The table lists the Poisson's ratio and elastic constant C12 of 14 crystals that contain antimony. All values were calculated with PET-OMat-S in UPET.

| crystal | structure | Poisson's ratio | C12 (GPa) |
|---|---|---|---|
| LiPd2Sb | Heusler | 0.378 | 94.2 |
| CaAuSb | P6_3mc | 0.276 | 64.2 |
| Li2NbSbO6 | R-3 | 0.231 | 54.0 |
| YbNiSb | half-Heusler | 0.235 | 48.1 |
| MgAgSb | P4/nmm | 0.373 | 47.8 |
| Al4SbAs2P | R3m | 0.260 | 37.0 |
| Al4Ga4Sb5As3 | P3m1 | 0.248 | 33.6 |
| GaSb | zinc blende | 0.228 | 31.2 |
| Ga6Sb3As2P | P3m1 | 0.246 | 30.6 |
| AlGa5Sb6 | R3 | 0.243 | 29.4 |
| AlIn2Sb3 | P3m1 | 0.289 | 26.5 |
| BaHfBiSb | R3m | 0.279 | 22.3 |
| NaPbSb | P4/nmm | 0.440 | 17.6 |
| Sr2SbCl | P3m1 | 0.356 | 15.2 |

Knowing the Poisson's ratio of a crystal here says little about its elastic constant C12. The elastic constant C12 ranges from 15.2 GPa for Sr2SbCl to 94.2 GPa for LiPd2Sb. For CaAuSb and BaHfBiSb, the Poisson's ratio is nearly the same, 0.276 against 0.279. The elastic constant C12 differs clearly, 64.2 GPa against 22.3 GPa.